### Calculated effective electron mass and effective hole mass for crystals of space group P3m1

The table lists the effective electron mass and effective hole mass of 15 crystals of space group P3m1, calculated with PBE in GPAW 26.7.0. All calculations use structures relaxed earlier with PBE+D3(BJ).

| crystal | electron mass (mₑ) | hole mass (mₑ) |
|---|---|---|
| In4Se3S | 0.087 | 0.15 |
| GaIn3Se3S | 0.088 | 0.16 |
| Ga3InSe3S | 0.117 | 0.20 |
| Ga4Se3S | 0.139 | 0.27 |
| ScGaO3 | 0.323 | 1.02 |
| WMoTe2Se2 | 0.465 | 1.04 |
| Al4Se3S | 0.479 | 0.46 |
| HfSeS | 0.499 | 0.29 |
| W4Se7S | 0.502 | 0.97 |
| Mo2TeSe3 | 0.523 | 1.20 |
| ZrHfSnS6 | 0.537 | 0.70 |
| W4SeS7 | 0.540 | 0.80 |
| W4Te3Se5 | 0.545 | 1.15 |
| PtSnS4 | 0.547 | 1.10 |
| ZrPtS4 | 0.590 | 1.18 |

ZrPtS4 has the largest effective electron mass in the table (0.590 mₑ), and In4Se3S has the smallest (0.087 mₑ). As a rule, a larger effective electron mass goes with a larger effective hole mass in this table. Compare ZrHfSnS6 and WMoTe2Se2: the effective electron mass is 0.537 mₑ against 0.465 mₑ, the effective hole mass 0.70 mₑ against 1.04 mₑ, so ZrHfSnS6 combines a larger effective electron mass with an effective hole mass that is smaller. Mean effective electron mass: 0.097 mₑ for the 3 crystals that contain indium, 0.474 mₑ for the rest. The effective hole mass of ZrHfSnS6 is 0.70 mₑ, that of W4Te3Se5 1.15 mₑ, although their effective electron mass is nearly the same (0.537 mₑ against 0.545 mₑ).